This table gives the density of states near the Fermi level, work function and surface energy of 17 films with (001) faces. The figures were calculated, using LDA within CP2K 2026.2.

| crystal | crystal structure | film | DOS within 0.2 eV of the Fermi level (states/eV per atom) | work function (eV) | surface energy (J/m²) |
|---|---|---|---|---|---|
| ZnBi(001) | Pbca | 12.3 Å | 0.190 | 4.35 | 0.297 |
| CuSe2(001) | Pa-3 | 6.0 Å | 0.832 | 5.34 | 0.370 |
| GeSb(001) | rock salt | 11.4 Å | 0.458 | 4.84 | 0.453 |
| CuS2(001) | Pa-3 | 5.7 Å | 0.831 | 5.38 | 0.489 |
| Ni3Sn2Bi2(001) | C2/m | 10.4 Å | 0.560 | 4.44 | 0.810 |
| CdO(001) | rock salt | 4.7 Å | 0.137 | 5.26 | 0.851 |
| LaC2(001) | I4/mmm | 13.1 Å | 0.304 | 4.30 | 1.045 |
| Al(001) | fcc | 12.0 Å | 0.413 | 4.33 | 1.082 |
| NiSi(001) | P2_13 | 4.5 Å | 0.405 | 4.90 | 1.291 |
| ZrN(001) | rock salt | 11.4 Å | 0.340 | 2.70 | 1.813 |
| Cu(001) | fcc | 7.1 Å | 0.310 | 4.93 | 1.957 |
| TiSi2(001) | Cmcm | 5.4 Å | 0.494 | 4.67 | 2.080 |
| Ti2N(001) | I4_1/amd | 4.4 Å | 0.576 | 3.60 | 2.177 |
| TiSi(001) | Pnma | 7.5 Å | 1.009 | 4.20 | 2.874 |
| NiB(001) | Cmcm | 8.9 Å | 0.272 | 5.39 | 3.065 |
| TiCu(001) | P4/nmm | 5.8 Å | 2.201 | 3.97 | 3.072 |
| ZrB12(001) | Fm-3m | 7.4 Å | 0.214 | 5.60 | 4.217 |

The surface energy ranges from 0.297 J/m² for ZnBi(001) up to 4.217 J/m² for ZrB12(001). Knowing the work function of a crystal here tells us little about its surface energy. The mean surface energy is 2.551 J/m² among the 4 crystals that contain titanium and 1.365 J/m² among those that do not.